LDA calculations in VASP gave the density of states near the Fermi level and work function listed here for 6 films with (100) faces that contain aluminium. The crystal structures were relaxed beforehand with r2SCAN.

```
crystal       crystal structure    film  DOS within 0.2 eV of the Fermi level (states/eV per atom)  work function (eV)
Al4CuRu(100)               I422  11.9 Å                                                      0.470               4.404
ZnAl4Ni(100)               I422   6.0 Å                                                      0.418               4.519
SrAl4(100)               I4/mmm  13.2 Å                                                      0.313               3.794
AlCu3(100)                 Pmmn   8.3 Å                                                      0.391               5.060
AlCuAg(100)                I4mm   7.8 Å                                                      0.300               4.383
Hf2Al3(100)                Fdd2   9.5 Å                                                      0.733               4.154
```

The work function is largest for AlCu3(100), at 5.060 eV, and smallest for SrAl4(100), at 3.794 eV. Here density of states near the Fermi level and work function vary without a clear connection. Mean work function: 4.616 eV for the 3 crystals that contain copper, 4.156 eV for the rest.